Computed ionisation energy and band gap for a set of films with (110) faces

For 11 films with (110) faces, the ionisation energy and band gap are given in the following table. The values were obtained from calculations with AM05 in SIESTA.

| crystal | crystal structure | film | ionisation energy (eV) | band gap (eV) |
|---|---|---|---|---|
| NaBr(110) | rock salt | 4.2 Å | 6.01 | 4.39 |
| RbNaHI(110) | P4mm | 12.3 Å | 4.28 | 3.38 |
| ZnCl2(110) | I-42d | 10.3 Å | 7.52 | 3.77 |
| CsRbI2(110) | – | 11 Å, Rb at the surface | 4.93 | 3.69 |
| InN(110) | zinc blende | 12.5 Å | 5.14 | 0.43 |
| Sn(110) | diamond | 11.8 Å, H-capped | 4.38 | 0.26 |
| HfO2(110) | I4_1/amd | 7.1 Å | 5.77 | 3.53 |
| NaHO(110) | P2_1/m | 9.4 Å | 4.13 | 3.29 |
| Ba2PtH6(110) | Cmce | 5.4 Å | 3.49 | 2.25 |
| MgF2(110) | rutile | 16.4 Å | 8.48 | 5.74 |
| CsTlI2(110) | – | 11 Å, Tl at the surface | 5.56 | 2.80 |

Of all crystals in the table, MgF2(110) has the highest ionisation energy, 8.48 eV, while Ba2PtH6(110) has the lowest ionisation energy, 3.49 eV. As a rule, crystals with a higher ionisation energy are seen to have a larger band gap as well, although there are exceptions.

Not all crystals follow the trend, as InN(110) and RbNaHI(110) show. The ionisation energy is higher for InN(110) (5.14 eV versus 4.28 eV), but the band gap of InN(110), 0.43 eV, is smaller than that of RbNaHI(110), 3.38 eV. When the mean ionisation energy is taken separately, 3.97 eV is obtained for the 3 crystals that contain hydrogen and 5.97 eV for the others.